For 17 crystals of space group Pmmm that contain platinum I computed the formation energy and density of states near the Fermi level with LDA in VASP, and the results are collected in the table below.

```
crystal     formation energy (eV/atom)  DOS within 0.2 eV of the Fermi level (states/eV per atom)
Ni3Pt                           −0.024                                                       1.66
CoNi4PdPt2                      −0.036                                                       1.49
FeCoNi4Pt2                      −0.070                                                       1.36
CrFeNi4Pt2                      −0.096                                                       1.18
Co2NiPt                         −0.010                                                       1.17
MnFeNi4Pt2                      −0.117                                                       0.99
Nb3AgPtW3                        0.095                                                       0.96
Ta3AgPtW3                        0.050                                                       0.81
NiPtMo2                         −0.181                                                       0.80
Fe2PdPt                         −0.065                                                       0.70
TiFeNi4Pt2                      −0.402                                                       0.68
PtIrWMo                         −0.306                                                       0.61
LiCdAu2Pt4                      −0.165                                                       0.50
Pt3PbS4                         −0.392                                                       0.41
AlCuAgPt                        −0.393                                                       0.37
Pt3GeS4                         −0.368                                                       0.20
Pt3SnS4                         −0.425                                                       0.19
```

There is a general tendency for the formation energy to be higher where the density of states near the Fermi level is higher, with some exceptions. The trend breaks for FeCoNi4Pt2 relative to Ta3AgPtW3, where a higher density of states near the Fermi level (1.36 states/eV per atom rather than 0.81 states/eV per atom) comes with a formation energy that is lower, namely −0.070 eV/atom rather than 0.050 eV/atom. CoNi4PdPt2 versus Nb3AgPtW3 breaks the pattern too. Although CoNi4PdPt2 is the one with the higher density of states near the Fermi level (1.49 states/eV per atom, where Nb3AgPtW3 has 0.96 states/eV per atom), its formation energy is lower, with −0.036 eV/atom for CoNi4PdPt2 compared with 0.095 eV/atom for Nb3AgPtW3. For Pt3GeS4 −0.368 eV/atom, Pt3SnS4 −0.425 eV/atom, Pt3PbS4 −0.392 eV/atom there is no steady trend in the formation energy as the group is descended. Calculations like these do not tell us whether all of these crystals can actually be made, and some of them exist only on paper.